### Computed densities of states near the Fermi level for crystals of space group P4/nmm

For 9 crystals of space group P4/nmm, the following table gives the densities of states near the Fermi level as calculated with PBEsol in CP2K. The structures used here come from an earlier relaxation with PBE. Unlike the other columns, the mean atomic mass needs no calculation: it comes straight from the formula.

| crystal | mean atomic mass (u) | DOS within 0.2 eV of the Fermi level (states/eV per atom) |
|---|---|---|
| TaMoN | 97.0 | 0.253 |
| CaZn2Ga2 | 62.1 | 0.325 |
| SrZn2Ga2 | 71.6 | 0.352 |
| LaPd2Sb2 | 119.1 | 0.368 |
| KZn2Ga2 | 61.9 | 0.453 |
| BaZn2Ga2 | 81.5 | 0.476 |
| ZrVSi | 56.8 | 0.500 |
| BaNiS2 | 65.0 | 0.503 |
| YPd2Sb2 | 109.1 | 0.513 |

In this table, the mean atomic mass and the density of states near the Fermi level show no clear relation to each other. With only one element changing down its group, the density of states near the Fermi level climbs steadily: CaZn2Ga2 0.325 states/eV per atom, SrZn2Ga2 0.352 states/eV per atom, BaZn2Ga2 0.476 states/eV per atom. Compare CaZn2Ga2 with KZn2Ga2: the mean atomic mass is almost equal, 62.1 u against 61.9 u, while the density of states near the Fermi level is 0.325 states/eV per atom against 0.453 states/eV per atom.